Defect formation energy and gap between filled and empty levels of selenium vacancies

This table gives defect formation energy and gap between filled and empty levels for 9 selenium vacancies, all values calculated with PBE+D3(BJ) in GPAW.

```
crystal      crystal structure                                                defect  defect formation energy (eV)  gap between filled and empty levels (eV)
ZrSnSe2S2                   Pm  Se vacancy (next to 2 Sn and 1 Zr), cell of 23 atoms                         0.994                                      0.03
Sn4Se3S5                    Pm            Se vacancy (site 2 of 3), cell of 23 atoms                         1.318                                      0.14
Sb2Te2Se                   R3m                          Se vacancy, cell of 34 atoms                         1.726                                      0.04
Bi4Se3                    R-3m            Se vacancy (3-fold site), cell of 27 atoms                         2.007                                      0.03
BiSbTe2Se                 C2/m                          Se vacancy, cell of 29 atoms                         2.047                                      0.00
GaIn3Se3S                 P3m1            Se vacancy (site 1 of 3), cell of 31 atoms                         2.133                                      0.47
Ga8TeSe7                  P3m1            Se vacancy (site 1 of 7), cell of 47 atoms                         2.969                                      0.13
Mo4Te2Se3S3                 Pm            Se vacancy (site 2 of 3), cell of 23 atoms                         3.135                                      0.14
ZrHf3Se8                 P-3m1            Se vacancy (site 2 of 4), cell of 35 atoms                         3.638                                      0.00
```

The defect formation energy ranges from 0.994 eV for the Se vacancy in ZrSnSe2S2 to 3.638 eV for the Se vacancy in ZrHf3Se8. The gap between filled and empty levels of these crystals shows no clear dependence on their defect formation energy.